The table below lists the net spin moment per atom and surface energy of 9 films that contain cobalt, all of which I calculated with PBE in VASP 6.6.1.

| crystal | crystal structure | film | net moment per atom (μB) | surface energy (J/m²) |
|---|---|---|---|---|
| Fe3Co(010) | Cmmm | 6.0 Å | 2.44 | 2.3 |
| Fe3Co2Pt(110) | P4/mmm | 5.9 Å | 2.10 | 2.2 |
| Fe2CoNi(100) | Imm2 | 7.4 Å | 1.96 | 2.1 |
| Fe2Co2NiPt(110) | P4/mmm | 6.1 Å | 1.77 | 1.9 |
| Co6Pd(100) | C2/m | 4.2 Å | 1.60 | 2.1 |
| CoPd(100) | C2/m | 17.4 Å | 1.12 | 1.5 |
| AlCo(10-11) | R-3m | 7.0 Å | 0.61 | 1.3 |
| LiCoAs(100) | P4/nmm | 3.8 Å | 0.27 | 1.1 |
| CoSi(110) | CsCl type | 13.8 Å | 0.25 | 0.9 |

Of the crystals listed, Fe3Co(010) has the highest surface energy, 2.3 J/m², and CoSi(110) the lowest, 0.9 J/m². Where one crystal has a larger net spin moment per atom than another, its surface energy is usually higher too. Fe2Co2NiPt(110) has a larger net spin moment per atom than Co6Pd(100) (1.77 μB against 1.60 μB), yet its surface energy is lower: 1.9 J/m² against 2.1 J/m².